The density of states near the Fermi level and work function of films that contain tin

Below are the density of states near the Fermi level and work function of 7 films that contain tin. None of these numbers comes from experiment. They were all calculated in VASP 6.6.1 at the LDA level. Before these calculations, each structure was relaxed with PBEsol.

```
crystal,crystal structure,film,DOS within 0.2 eV of the Fermi level (states/eV per atom),work function (eV)
Pt4Si2GeSn(100),–,"7 Å, Sn at the surface",0.4,4.941
CuSn4(110),Ccce,11.1 Å,0.5,4.390
Mg3Sn(0001),–,"10 Å, Mg at the surface",0.4,3.801
TiSnSe(11-20),P3m1,6.7 Å,0.8,4.531
Sn4S5(001),I4/m,8.3 Å,0.5,4.832
AuSn2(111),fluorite,3.9 Å,0.6,4.432
TiFe2Sn(110),Heusler,4.2 Å,1.2,4.309
```

Look at the work function and density of states near the Fermi level columns side by side. No clear trend appears in this set.